Below are 13 crystals of space group P4_332 with their maximum atomic spin moment and lattice parameter a, calculated with PBE using VASP. Mean atomic masses were taken from the formulas rather than calculated.

```
crystal   mean atomic mass (u)  max. spin moment of an atom (μB)  a (Å)
Zn2Co3C                   53.3                               0.5   6.30
Mg2Ni3B                   39.2                               0.0   6.54
Cr2Pd3C                   72.5                               3.1   6.82
Li2Ni3C                   33.7                               0.0   6.16
Fe2Au3C                  119.1                               2.8   7.02
Fe2Ir3B                  116.5                               2.9   6.73
Li2Fe3B                   32.0                               2.1   6.41
Co3Cu2Si                  55.3                               1.2   6.58
Mn2Pt3C                  117.9                               3.6   6.84
Al2Fe3B                   38.7                               1.7   6.44
Li2Co3B                   33.6                               1.1   6.30
SrV2                      63.2                               0.4   6.59
Al2Co3C                   40.5                               0.0   6.29
```

Crystals with a larger lattice parameter a tend to have a larger maximum atomic spin moment as well. The tendency does not hold for SrV2 and Li2Fe3B. With 6.59 Å, SrV2 has a larger lattice parameter a than Li2Fe3B (6.41 Å), while its maximum atomic spin moment, 0.4 μB, is smaller than that of Li2Fe3B (2.1 μB). Here is a further case. Li2Co3B has a lattice parameter a of 6.30 Å and a maximum atomic spin moment of 1.1 μB. Mg2Ni3B has a larger lattice parameter a of 6.54 Å, yet its maximum atomic spin moment is smaller, at 0.0 μB. Averaged over the 4 crystals that contain iron, the maximum atomic spin moment is 2.4 μB. For the others it is 1.1 μB.